The values below are calculated with MACE-MPA-0 in MACE 0.3.16 and cover the volume per atom, minimum optical phonon frequency and longitudinal speed of sound of 19 crystals that contain hafnium. We take the mean atomic mass from the formula, so it does not depend on the calculations.

| crystal | structure | volume per atom (Å³) | min. optical phonon at Γ (cm⁻¹) | longitudinal speed of sound (km/s) | mean atomic mass (u) |
|---|---|---|---|---|---|
| HfSiGe2O8 | P-1 | 9.9 | 103.5 | 7.61 | 39.99 |
| HfTi2NbO8 | Pmmm | 11.7 | −240.3 | 7.31 | 41.26 |
| ZrHfTi2N4 | P4/mmm | 10.9 | 95.6 | 7.36 | 52.68 |
| MgHfTa2O8 | P2 | 11.9 | 90.4 | 5.61 | 57.72 |
| Hf2TiTaO8 | P2 | 13.4 | 73.7 | 5.42 | 59.48 |
| BaSrHfRuO6 | F-43m | 13.7 | −38.0 | 6.14 | 60.05 |
| Zr3Hf3N4O6 | Cm | 14.4 | 90.7 | 6.34 | 60.07 |
| BaCaHf2O6 | P4/mmm | 14.3 | −133.3 | 6.18 | 63.04 |
| HfNb3C4 | Pmmn | 11.6 | 91.1 | 7.46 | 63.16 |
| Hf4Cd3SnO12 | Im-3 | 13.1 | −110.2 | 5.71 | 68.09 |
| Zr3Hf2C5 | R-3m | 13.0 | 88.2 | 7.77 | 69.07 |
| Hf3Nb5N8 | Fmm2 | 11.1 | 96.2 | 7.26 | 69.50 |
| Ba2HfTaO6 | P4/mmm | 14.5 | 79.3 | 5.61 | 73.01 |
| ZrHf5N6 | P4/mmm | 11.7 | 60.9 | 5.96 | 88.98 |
| Hf4WC5 | R-3m | 12.1 | 73.1 | 6.65 | 95.79 |
| Hf2TaC2N | P-3m1 | 11.7 | 93.4 | 6.42 | 95.99 |
| Hf6CN5 | C2/m | 11.7 | 88.8 | 5.94 | 96.08 |
| HfTa4C5 | Immm | 11.4 | 92.5 | 6.86 | 96.23 |
| Hf2VRu | P4/mmm | 17.6 | 73.8 | 4.38 | 127.25 |

The longitudinal speed of sound ranges from 4.38 km/s for Hf2VRu to 7.77 km/s for Zr3Hf2C5. Crystals with a higher longitudinal speed of sound tend to have a smaller volume per atom, although the trend is not strict. Zr3Hf3N4O6 departs from this trend: its longitudinal speed of sound is higher than that of MgHfTa2O8 (6.34 km/s against 5.61 km/s), yet its volume per atom is larger (14.4 Å³ against 11.9 Å³). For the 3 crystals that contain niobium, we find a mean longitudinal speed of sound of 7.34 km/s. The remaining crystals average 6.25 km/s.

In the phonon table, we report imaginary frequencies as negative values. Any such value means that the structure is unstable in the given form.